Maximum shift of a host atom and outward shift of the neighbours of copper vacancies

In this exercise we look at 9 copper vacancies. For each one, the maximum shift of a host atom and outward shift of the neighbours were calculated with PET-MAD-S 1.6, using UPET.

| crystal | crystal structure | defect | max. shift of a host atom (Å) | mean outward shift of neighbours (Å) |
|---|---|---|---|---|
| CuSi2P3 | P3m1 | Cu vacancy, cell of 23 atoms | 0.20 | -0.16 |
| Al2Cu3Ru3 | R-3m | Cu vacancy (next to 2 Cu and 6 Ru), cell of 31 atoms | 0.25 | -0.10 |
| SrCu2Sb2 | P4/nmm | Cu vacancy (5-fold site), cell of 29 atoms | 0.23 | -0.09 |
| NbCu2 | cubic Laves | Cu vacancy, cell of 23 atoms | 0.10 | -0.09 |
| Al2Cu | I4/mcm | Cu vacancy, cell of 23 atoms | 0.06 | -0.06 |
| Cu3Se2 | P-42_1m | Cu vacancy (7-fold site), cell of 29 atoms | 0.09 | -0.06 |
| NaCuSe | P4/nmm | Cu vacancy, cell of 23 atoms | 0.16 | -0.01 |
| MgZrCu2C2 | P4/mmm | Cu vacancy, cell of 23 atoms | 0.06 | 0.01 |
| BaCuAs | P6_3/mmc | Cu vacancy, cell of 23 atoms | 0.09 | 0.07 |

Comparing the columns, crystals with a larger maximum shift of a host atom mostly have a smaller outward shift of the neighbours. A departure from this is found for the Cu vacancy in BaCuAs and the Cu vacancy in Al2Cu. Although the maximum shift of a host atom of the Cu vacancy in BaCuAs is larger (0.09 Å versus 0.06 Å), its outward shift of the neighbours is larger (0.07 Å versus -0.06 Å).